### Calculated mean nearest-neighbour distance, minimum direct gap, density and effective hole mass of crystals of space group Pa-3

The table lists the mean nearest-neighbour distance, minimum direct gap, density and effective hole mass of 6 crystals of space group Pa-3, all calculated with PBEsol in Quantum ESPRESSO.

| crystal | mean nearest-neighbour distance (Å) | minimum direct gap (eV) | density (g/cm³) | hole mass (mₑ) |
|---|---|---|---|---|
| MgS2 | 2.254 | 2.5 | 2.631 | 0.9 |
| ZnN2O6 | 1.350 | 3.5 | 3.001 | 3.5 |
| MgTe2 | 2.826 | 0.9 | 5.417 | 0.6 |
| RuS2 | 2.243 | 0.7 | 6.322 | 0.9 |
| MgSe2 | 2.490 | 1.8 | 4.569 | 0.7 |
| PtP2 | 2.254 | 1.6 | 9.252 | 0.2 |

- As a rule, though not without exceptions, a larger mean nearest-neighbour distance goes with a smaller effective hole mass in this table.
- The tendency does not hold for MgSe2 and PtP2. The mean nearest-neighbour distance of MgSe2 is larger (2.490 Å against 2.254 Å), but its effective hole mass is larger (0.7 mₑ against 0.2 mₑ).
- Of all entries, MgTe2 shows the largest mean nearest-neighbour distance and ZnN2O6 the smallest mean nearest-neighbour distance.